Computed band gaps for crystals of four elements

The table lists the band gaps of 10 crystals of four elements, calculated with PBE in GPAW. Lattice parameters and atomic positions were fixed at the values from a PBEsol relaxation. Unlike the calculated columns, the mean atomic mass comes from the formula.

```
crystal      structure  band gap (eV)  mean atomic mass (u)
ScZn2S3F         P-6m2          1.660                  41.6
ScInCu2O4        P-3m1          0.785                  43.9
Al8SbAs6P         Pmm2          0.989                  51.1
BaSrCuO3          Imm2          0.000                  56.1
SnGeSiC           P3m1          0.000                  57.9
Y3BiSe2O4         Amm2          1.785                  69.8
Li3TaTe2Se2         Cc          2.038                  76.9
In4I2BrCl           Cm          0.958                 103.6
ZnCdHgTe3         Imm2          0.346                 126.9
AgAuPdSn          P3m1          0.000                 132.5
```

Knowing the band gap of a crystal here says little about its mean atomic mass. With PBE, calculated band gaps usually fall short of measurement.